# Crystals of space group R3m that contain phosphorus: lattice parameter a and maximum zone-centre phonon frequency without LO shift

This table gives lattice parameter a and maximum zone-centre phonon frequency without LO shift for 9 crystals of space group R3m that contain phosphorus. None of these values are measured. They come from PBE+D4 calculations carried out in CP2K 2026.2.

| crystal | a (Å) | max. phonon at Γ, no LO shift (cm⁻¹) |
|---|---|---|
| TlAuP2 | 4.061 | 289 |
| GaTlP2 | 4.056 | 350 |
| Hg2PBr | 4.345 | 288 |
| In5As4P | 4.305 | 310 |
| InTlP2 | 4.230 | 313 |
| Al2AsP | 3.932 | 425 |
| AlTlP2 | 4.054 | 419 |
| AlGaSbP | 4.085 | 382 |
| GaBP2 | 3.506 | 733 |

The lattice parameter a ranges from 3.506 Å for GaBP2 to 4.345 Å for Hg2PBr. Crystals with a larger lattice parameter a mostly have a lower maximum zone-centre phonon frequency without LO shift, though this is a tendency and not a strict rule.

Compare InTlP2 with TlAuP2. Although InTlP2 has the larger lattice parameter a (4.230 Å versus 4.061 Å), its maximum zone-centre phonon frequency without LO shift of 313 cm⁻¹ is higher than the 289 cm⁻¹ of TlAuP2. The 3 crystals that contain gallium have a mean lattice parameter a of 3.882 Å, compared with 4.154 Å for the others. Down the group, the lattice parameter a rises steadily: AlTlP2 4.054 Å, GaTlP2 4.056 Å, InTlP2 4.230 Å.